## The band gap and formation energy of crystals that contain oxygen

The table lists 10 crystals that contain oxygen with their band gap and formation energy. All values were calculated with PBEsol in VASP.

| crystal | structure | band gap (eV) | formation energy (eV/atom) |
|---|---|---|---|
| Zr2SnPbO6 | P4/mmm | 1.969 | −2.470 |
| Ir3WO8 | C2/m | 0.000 | −1.176 |
| Eu3Sb5O12 | I-43m | 0.000 | −2.088 |
| ScAlIn2O6 | P4/mmm | 0.000 | −1.869 |
| Ca2ScBiO6 | P4/mmm | 0.269 | −2.333 |
| Ag2MoO4 | spinel | 1.810 | −1.180 |
| LuPO4 | P2_1/c | 5.618 | −3.041 |
| TiO2 | P6_222 | 3.389 | −3.038 |
| HfO2 | P3_221 | 4.536 | −3.284 |
| SrMoSO2 | P4/mmm | 0.000 | −1.937 |

The formation energy and the band gap tend to move in opposite directions. A higher formation energy usually comes with a smaller band gap. Ag2MoO4 and Eu3Sb5O12 break the tendency. With −1.180 eV/atom, Ag2MoO4 has a higher formation energy than Eu3Sb5O12, which has −2.088 eV/atom. Yet the band gap of Ag2MoO4, 1.810 eV, is larger than that of Eu3Sb5O12, 0.000 eV. The formation energy ranges from −3.284 eV/atom for HfO2 to −1.176 eV/atom for Ir3WO8.